Below are formation energy and minimum direct gap of 17 crystals of four elements. None of the values is measured. They were computed in VASP 6.6.1 with PBEsol. The mean atomic mass is not a calculated result. It follows from the formula.

| crystal | structure | formation energy (eV/atom) | mean atomic mass (u) | minimum direct gap (eV) |
|---|---|---|---|---|
| ScGe2SbTe5 | Cm | −0.36 | 105.55 | 0.6 |
| BaSrIN | R3m | −1.21 | 91.46 | 1.5 |
| K2Hg3Pb2S8 | C2 | −0.38 | 90.06 | 1.2 |
| Al4GaSb2As3 | I-4m2 | −0.28 | 64.59 | 0.6 |
| SrTaNO2 | Ama2 | −2.53 | 62.91 | 1.3 |
| K2SnPbO4 | P-6m2 | −1.23 | 58.51 | 1.2 |
| KScHf2O6 | I-42m | −3.23 | 53.70 | 3.3 |
| AlIn3Cd2O8 | R-3m | −1.76 | 51.73 | 1.2 |
| BaSr2Zr3O9 | P4/mmm | −3.38 | 48.68 | 3.5 |
| La2ZrTiO7 | Cmc2_1 | −3.50 | 48.08 | 3.1 |
| BaHfAl2O6 | Imm2 | −3.09 | 46.58 | 3.8 |
| LaYAl2O6 | R32 | −3.43 | 37.78 | 4.6 |
| ScAl2GaS6 | R3 | −1.14 | 36.10 | 1.6 |
| RbScTiO4 | I4mm | −2.74 | 34.61 | 2.3 |
| LiYTi2O6 | Pmn2_1 | −3.18 | 28.76 | 2.9 |
| GaInC3N6 | R3c | −0.03 | 27.69 | 2.0 |
| LiCuB2C2 | P-3m1 | −0.06 | 19.35 | 1.0 |

GaInC3N6 has the highest formation energy in the table: −0.03 eV/atom. La2ZrTiO7 has the lowest: −3.50 eV/atom. The formation energy and the minimum direct gap tend to move in opposite directions. Crystals with a higher formation energy mostly have a smaller minimum direct gap. Not every pair fits. For GaInC3N6, the formation energy is −0.03 eV/atom, higher than the −1.23 eV/atom of K2SnPbO4. Its minimum direct gap of 2.0 eV is larger than the 1.2 eV of K2SnPbO4. Another departure involves BaHfAl2O6 and La2ZrTiO7. With −3.09 eV/atom, BaHfAl2O6 exceeds the −3.50 eV/atom of La2ZrTiO7 in formation energy. The minimum direct gap of BaHfAl2O6 still does not follow. At 3.8 eV, it is larger than the 3.1 eV of La2ZrTiO7. A mean formation energy of −2.81 eV/atom holds for the 10 crystals that contain oxygen. The remaining ones average −0.49 eV/atom.